Calculations with LDA, performed in CP2K, provide the maximum shift of a host atom and gap between filled and empty levels of the 9 sulfur vacancies in crystals that contain sulfur gathered in the following table.

| crystal | crystal structure | defect | max. shift of a host atom (Å) | gap between filled and empty levels (eV) |
|---|---|---|---|---|
| SnS2 | P6_3mc | S vacancy (site 1 of 2), cell of 23 atoms | 0.606 | 0.2 |
| Ga3InSe3S | P3m1 | S vacancy, cell of 31 atoms | 0.069 | 0.1 |
| MoSeS | P-6m2 | S vacancy, cell of 23 atoms | 0.042 | 0.0 |
| Sn4Te2SeS | P2/m | S vacancy, −1.5% biaxial strain in the (001) plane, cell of 31 atoms | 0.082 | 0.0 |
| Sn2SeS3 | P3m1 | S vacancy (site 1 of 3), cell of 23 atoms | 0.612 | 0.2 |
| GeSb2Te3S | R3m | S vacancy, cell of 27 atoms | 0.230 | 0.0 |
| Sn3Se2S | P-3m1 | S vacancy, cell of 23 atoms | 0.123 | 0.0 |
| Cd4SeS3 | P3m1 | S vacancy (site 3 of 3), cell of 31 atoms | 0.763 | 1.0 |
| BiSCl | Pnma | S vacancy, cell of 23 atoms | 0.489 | 1.4 |

Of all entries, the S vacancy in Cd4SeS3 shows the largest maximum shift of a host atom and the S vacancy in MoSeS the smallest. On the whole, the gap between filled and empty levels is larger where the maximum shift of a host atom is larger, although the trend is not strict. Not every pair follows this pattern. Although the S vacancy in GeSb2Te3S has a larger maximum shift of a host atom than the S vacancy in Ga3InSe3S, 0.230 Å versus 0.069 Å, its gap between filled and empty levels of 0.0 eV is smaller than that of the S vacancy in Ga3InSe3S, which is 0.1 eV. A second exception concerns the S vacancy in Sn2SeS3 and the S vacancy in BiSCl. Although the S vacancy in Sn2SeS3 has the larger maximum shift of a host atom (0.612 Å against 0.489 Å), its gap between filled and empty levels is smaller than that of the S vacancy in BiSCl (0.2 eV against 1.4 eV).